## Crystals that contain sodium: energy of the first bright exciton and refractive index at 589 nm with excitons

Listed: energy of the first bright exciton and refractive index at 589 nm with excitons of 6 crystals that contain sodium, computed with HSE06+BSE in VASP. Structures were relaxed beforehand with r2SCAN, not with the method used here. The mean atomic mass is given by the chemical formula alone and was not calculated.

| crystal | structure | mean atomic mass (u) | first bright exciton (eV) | refractive index at 589 nm, with excitons |
|---|---|---|---|---|
| NaBO2 | I-42d | 16.45 | 7.4 | 1.7 |
| NaIO3 | P6_3 | 39.58 | 3.6 | 1.9 |
| NaYO2 | R-3m | 35.97 | 5.1 | 2.0 |
| NaPN2 | I-42d | 20.49 | 5.6 | 2.0 |
| NaNbO3 | R-3 | 32.78 | 4.6 | 2.1 |
| Na2BeSnS4 | I-4 | 37.74 | 3.1 | 2.4 |

A tendency is seen: as the energy of the first bright exciton rises, the mean atomic mass mostly falls. Compare NaIO3 (energy of the first bright exciton 3.6 eV, mean atomic mass 39.58 u) with Na2BeSnS4 (energy of the first bright exciton 3.1 eV, mean atomic mass 37.74 u). NaIO3 has the higher energy of the first bright exciton, yet the higher mean atomic mass.